Minimum optical phonon frequency, static permittivity and refractive index computed for crystals of three elements

Calculations with PBEsol in VASP 6.6.1 give the minimum optical phonon frequency, static permittivity and refractive index of the 15 crystals of three elements shown in the table.

```
crystal   structure  min. optical phonon at Γ (cm⁻¹)  static relative permittivity  long-wavelength refractive index
TiGeO4        F-43m                            -55.3                             5                             1.626
LiHS         Pmc2_1                             42.0                             5                             1.812
Li2SnF6       P-31m                            166.3                             7                             1.509
B2PN          I-42d                            391.2                             9                             2.804
GaAsS4          I-4                             80.1                            10                             2.531
RbAu3Se2      P-3m1                             36.1                            11                             2.732
Li2TeO4        Cmcm                             37.4                            11                             1.859
Al4GaAs5        I-4                             97.8                            12                             3.197
YInN2         P-4m2                            130.2                            12                             2.699
SnSiO4       Pmn2_1                            124.9                            13                             2.018
Hf5GeN8          Pm                             72.2                            14                             2.581
Li7VO6           R3                            177.3                            26                             2.151
Zr3TiO8       P-43m                            143.0                            31                             2.421
MgNb2O6    P4_2/mnm                            -90.3                            57                             2.441
ZrTiO4       I4_1md                             76.3                           231                             2.530
```

Plotting the refractive index against the minimum optical phonon frequency for these entries gives no recognizable trend. The minimum optical phonon frequency ranges from -90.3 cm⁻¹ for MgNb2O6 to 391.2 cm⁻¹ for B2PN.

In the table, a negative phonon frequency denotes an imaginary frequency. Its presence shows that the structure is not stable in this form.